Computed density and band gap for a set of crystals that contain cadmium

A table of 10 crystals that contain cadmium is given below, with the density and band gap of each. These quantities were computed with PBEsol, and VASP 6.6.1 was used for the calculations.

| crystal | structure | density (g/cm³) | band gap (eV) |
|---|---|---|---|
| SrCdAs2O7 | P-1 | 5.09 | 2.487 |
| Zn5CdS6 | R3m | 4.35 | 1.562 |
| Na2CdSe2 | Ibam | 4.08 | 1.264 |
| MgZn4Cd3O8 | Pm | 5.82 | 0.289 |
| Zn3Cd5Te2Se2S4 | Cm | 5.28 | 0.228 |
| LaY2Cd3 | P-3m1 | 6.85 | 0.000 |
| ZnCdFe4O8 | F-43m | 5.72 | 0.000 |
| Zn2CdO3 | P3m1 | 6.12 | 0.000 |
| CdSnSe | Cmme | 6.85 | 0.000 |
| CdNiPb8 | C222 | 10.94 | 0.000 |

It can be seen that density and band gap mostly run in opposite directions: the crystals with a higher density usually have a smaller band gap. The trend does not hold everywhere. Compared with Na2CdSe2, SrCdAs2O7 has a higher density (5.09 g/cm³ against 4.08 g/cm³), but its band gap is larger (2.487 eV against 1.264 eV).